# Crystals of the Cu3Au type, product of resistivity and mean free path and elastic constant C12

Computed with PBE (VASP): product of resistivity and mean free path and elastic constant C12 for 11 crystals of the Cu3Au type.

```
crystal,resistivity × mean free path (×10⁻¹⁶ Ω m²),C12 (GPa)
ScPd3,11.7,119
Co3Ru,4.5,162
MnPt3,7.7,174
YSn3,9.4,51
NiPt3,4.5,191
Pd3Pt,4.5,171
TaCo3,9.8,182
YGa3,9.4,42
TaIr3,13.7,224
AuPd3,7.0,144
TaRh3,9.9,189
```

In the series TaCo3 9.8 ×10⁻¹⁶ Ω m², TaRh3 9.9 ×10⁻¹⁶ Ω m², TaIr3 13.7 ×10⁻¹⁶ Ω m², the product of resistivity and mean free path increases with every step down the group. In this set, the elastic constant C12 shows no clear trend with the product of resistivity and mean free path. Split the table: the 3 crystals that contain platinum average 5.6 ×10⁻¹⁶ Ω m² in product of resistivity and mean free path, the others 9.4 ×10⁻¹⁶ Ω m².